# Calculated formation energy, minimum optical phonon frequency, density and mean nearest-neighbour distance of crystals that contain lead

We ran SevenNet-0 calculations in SevenNet 0.13.0 for 16 crystals that contain lead. The table shows the resulting formation energy, minimum optical phonon frequency, density and mean nearest-neighbour distance.

| crystal | formation energy (eV/atom) | min. optical phonon at Γ (cm⁻¹) | density (g/cm³) | mean nearest-neighbour distance (Å) |
|---|---|---|---|---|
| SiSn2PbO8 (P2) | -1.592 | 105.1 | 7.15 | 1.93 |
| SrTi2PbO6 (Pmm2) | -2.772 | 70.5 | 5.75 | 2.00 |
| Pb2As2O7 (Fd-3m) | -1.047 | -124.7 | 7.82 | 2.06 |
| CaHf2PbO6 (Pmm2) | -2.966 | -111.5 | 8.14 | 2.10 |
| ZrNbPb2O6 (R3m) | -2.195 | -49.8 | 7.91 | 2.14 |
| ZrRuPb2O6 (I4/m) | -1.704 | -87.5 | 8.61 | 2.14 |
| TiPb2BiO6 (Fm-3m) | -1.607 | -176.6 | 8.78 | 2.18 |
| Ba2CaPb3O9 (P-3m1) | -1.650 | -183.0 | 7.42 | 2.32 |
| ZrPbN2 (R-3m) | -0.572 | -131.8 | 8.90 | 2.39 |
| Si2Sn2Pb (R3m) | 0.283 | 19.9 | 5.41 | 2.64 |
| NaPb2S6I (Fm-3m) | 0.251 | -155.9 | 5.05 | 2.66 |
| Co2Pb3 (P-4c2) | 0.408 | -60.0 | 12.01 | 2.67 |
| HgPbTeSe (R3m) | -0.304 | 18.8 | 6.59 | 2.85 |
| CdPb3Te2S2 (Cmm2) | -0.430 | -82.4 | 7.16 | 2.90 |
| VPb3 (Pm-3n) | 0.450 | -60.0 | 10.42 | 3.08 |
| ThPb3 (Cu3Au type) | -0.269 | 44.3 | 11.85 | 3.48 |

ThPb3 has the largest mean nearest-neighbour distance, at 3.48 Å. SiSn2PbO8 has the smallest mean nearest-neighbour distance, at 1.93 Å. Crystals with a larger mean nearest-neighbour distance mostly have a higher formation energy as well. ZrNbPb2O6 is an exception. Its mean nearest-neighbour distance is larger than that of SiSn2PbO8 (2.14 Å against 1.93 Å), but its formation energy is lower (-2.195 eV/atom against -1.592 eV/atom). With 2.06 Å and 2.10 Å, Pb2As2O7 and CaHf2PbO6 are nearly equal in mean nearest-neighbour distance. Their formation energy is not: -1.047 eV/atom versus -2.966 eV/atom. Negative values in this table mark imaginary phonon frequencies. Where one appears, the structure is not stable in this form.